Crystals that contain antimony: formation energy, mean nearest-neighbour distance, effective electron mass and effective hole mass

Below are 11 crystals that contain antimony with their formation energy, mean nearest-neighbour distance, effective electron mass and effective hole mass. The values come from calculations with r2SCAN+D4, run in the unnamed code.

| crystal | structure | formation energy (eV/atom) | mean nearest-neighbour distance (Å) | electron mass (mₑ) | hole mass (mₑ) |
|---|---|---|---|---|---|
| Sb2Te3 | R-3m | -0.1323 | 3.034 | 0.1 | 0.10 |
| GaAlSb2 | Pmn2_1 | -0.2238 | 2.649 | 0.2 | 0.14 |
| Li4CuAgSb2 | R3m | -0.4751 | 2.739 | 0.4 | 0.16 |
| Al4BiSbAs2 | R3m | -0.2984 | 2.521 | 0.1 | 0.18 |
| Al2Ga3SbAs4 | R3m | -0.4337 | 2.462 | 0.1 | 0.18 |
| Al2In4SbAs3P2 | P1 | -0.4072 | 2.485 | 0.1 | 0.19 |
| Al2GaSbAs2 | P3m1 | -0.3925 | 2.482 | 0.1 | 0.20 |
| Al5Ga3Sb4As4 | Cm | -0.1744 | 2.516 | 0.2 | 0.22 |
| Al4SbAs2P | R3m | -0.5033 | 2.446 | 0.3 | 0.29 |
| BiSbSe3 | R3m | -0.3482 | 2.860 | 0.1 | 0.29 |
| BiSbAsPO8 | Pm | -1.7505 | 1.689 | 0.8 | 0.93 |

The mean nearest-neighbour distance is largest for Sb2Te3 (3.034 Å) and smallest for BiSbAsPO8 (1.689 Å). Crystals with a larger mean nearest-neighbour distance mostly have a higher formation energy. Compare Li4CuAgSb2 and Al2GaSbAs2. Li4CuAgSb2 has a larger mean nearest-neighbour distance, 2.739 Å against 2.482 Å. Yet its formation energy is lower, -0.4751 eV/atom against -0.3925 eV/atom.